We calculated density of states near the Fermi level and Fermi velocity for 15 crystals that contain molybdenum with PBE, using CP2K 2026.2, and put the results in the table below. The structures themselves were relaxed beforehand with PBEsol. The mean atomic mass follows directly from the chemical formula, so no calculation was needed for it.

| crystal | structure | DOS within 0.2 eV of the Fermi level (states/eV per atom) | mean atomic mass (u) | mean Fermi velocity (×10⁵ m/s) |
|---|---|---|---|---|
| VMoN2 | P-6m2 | 0.393 | 44 | 3.744 |
| CrMoN2 | P3m1 | 0.581 | 44 | 2.508 |
| NbMoN2 | P-6m2 | 0.434 | 54 | 4.057 |
| NbMoSiC | P3m1 | 0.702 | 57 | 2.767 |
| AlFeMo | I4mm | 0.727 | 60 | 2.951 |
| CoMoSi | half-Heusler | 1.225 | 61 | 1.947 |
| Ni2Mo | Immm | 0.708 | 71 | 3.883 |
| WMoC2 | Imm2 | 0.175 | 76 | 5.451 |
| WMoN2 | P3m1 | 0.639 | 77 | 3.721 |
| WMoN2 | Imm2 | 0.515 | 77 | 5.883 |
| WMoSiC | P3m1 | 0.342 | 80 | 4.379 |
| NbCrMo | P3m1 | 0.600 | 80 | 6.412 |
| Nb2Mo | I4/mmm | 0.771 | 94 | 6.137 |
| IrMoSi | half-Heusler | 0.702 | 105 | 3.977 |
| NbWMo | P3m1 | 0.478 | 124 | 8.209 |

NbWMo has the highest Fermi velocity here, 8.209 ×10⁵ m/s. At the other end is CoMoSi, with 1.947 ×10⁵ m/s. There's a general trend here: the higher the Fermi velocity, the higher the mean atomic mass, more or less. VMoN2 and CoMoSi don't follow the trend. The Fermi velocity of VMoN2 is 3.744 ×10⁵ m/s, that of CoMoSi 1.947 ×10⁵ m/s, yet VMoN2 has the lower mean atomic mass: 44 u against 61 u. The Fermi velocity of VMoN2 is 3.744 ×10⁵ m/s, that of WMoN2 (P3m1) is 3.721 ×10⁵ m/s, so hardly any difference. Their mean atomic mass, though, is 44 u versus 77 u.